Mean nearest-neighbour distance and density across a set of crystals that contain magnesium

UPET was used with PET-MAD-S 1.6 to calculate mean nearest-neighbour distance and density. The calculations cover 12 crystals that contain magnesium. The table below gives the results. Mean atomic masses are taken from the chemical formulas. They are not outputs of the calculations.

| crystal | structure | mean nearest-neighbour distance (Å) | mean atomic mass (u) | density (g/cm³) |
|---|---|---|---|---|
| NaMgF3 | Cmcm | 2.04 | 20.9 | 3.189 |
| MgZnO2 | C2/m | 2.11 | 30.4 | 5.304 |
| MgTiN2 | R-3m | 2.12 | 25.0 | 4.222 |
| Mg2MoBrN2 | P-6m2 | 2.17 | 42.1 | 5.130 |
| Rb2MgZnF6 | P4/mmm | 2.20 | 37.5 | 4.577 |
| MgCd3O4 | Pm-3m | 2.31 | 53.2 | 7.154 |
| MgZnS2 | P-4m2 | 2.37 | 38.5 | 3.030 |
| Mg2TeSe | P-4m2 | 2.65 | 63.8 | 3.548 |
| Mg2SeS | P4/mmm | 2.67 | 39.9 | 3.468 |
| MgZn2CdTe4 | Pmm2 | 2.70 | 97.2 | 5.153 |
| Mg2AgAu | Heusler | 2.84 | 88.4 | 8.341 |
| MgCd5Te6 | C2/m | 3.02 | 112.7 | 6.688 |

For MgCd5Te6, the mean nearest-neighbour distance is 3.02 Å. No other crystal in the table reaches this value. At the other end, NaMgF3 has the smallest mean nearest-neighbour distance, 2.04 Å. The mean nearest-neighbour distance and the mean atomic mass mostly rise together. Where the mean nearest-neighbour distance is larger, the mean atomic mass is usually higher too.

Compare MgZnS2 with Mg2MoBrN2. The mean nearest-neighbour distance is 2.37 Å for MgZnS2 and 2.17 Å for Mg2MoBrN2, so it is larger for MgZnS2. The mean atomic mass is 38.5 u for MgZnS2 and 42.1 u for Mg2MoBrN2, which is lower for MgZnS2. Mg2SeS and MgZn2CdTe4 have nearly the same mean nearest-neighbour distance, 2.67 Å and 2.70 Å. Their mean atomic mass differs clearly, with 39.9 u for Mg2SeS and 97.2 u for MgZn2CdTe4.